The table below lists the outward shift of the neighbours and defect formation energy of 12 lithium vacancies, calculated at the PET-OMat-S+D3(BJ) level with UPET.

| crystal | crystal structure | defect | mean outward shift of neighbours (Å) | defect formation energy (eV) |
|---|---|---|---|---|
| LiNbO3 | R3c | Li vacancy, cell of 39 atoms | 0.1 | 4.671 |
| Li3AlGa2O6 | C2/m | Li vacancy (site 2 of 2), cell of 35 atoms | 0.1 | 4.450 |
| LiTaO3 | R3c | Li vacancy, cell of 39 atoms | 0.1 | 4.436 |
| Li7SbO6 | R3 | Li vacancy (site 3 of 3), cell of 27 atoms | 0.1 | 4.029 |
| LiO | P-62m | Li vacancy (site 1 of 2), cell of 35 atoms | 0.0 | 3.670 |
| Li2S | Immm | Li vacancy, +3.6% biaxial strain in the (110) plane, cell of 23 atoms | 0.1 | 3.280 |
| LiH2N | I-4 | Li vacancy (4-fold site), cell of 31 atoms | 0.1 | 3.199 |
| Li2IBr | P3m1 | Li vacancy (next to 3 Br and 1 I), cell of 35 atoms | 0.0 | 2.955 |
| Li3N | P6/mmm | Li vacancy (2-fold site), +1% biaxial strain in the (0001) plane, cell of 31 atoms | 0.0 | 2.866 |
| Li4CdP2 | R-3m | Li vacancy (6-fold site), cell of 27 atoms | -0.1 | 2.266 |
| Li4ZnCd3As4 | P-43m | Li vacancy (4-fold site), cell of 23 atoms | 0.0 | 1.788 |
| LiHgP | R3m | Li vacancy, +3% biaxial strain in the (111) plane, cell of 23 atoms | 0.0 | 1.772 |

Crystals whose defect formation energy is higher mostly show a larger outward shift of the neighbours as well. This does not hold for every pair. The Li vacancy in LiO has the higher defect formation energy (3.670 eV against 3.199 eV for the Li vacancy in LiH2N), yet its outward shift of the neighbours is smaller: 0.0 Å against 0.1 Å. The defects carry no charge, and the energies quoted assume atoms are exchanged with the pure elements.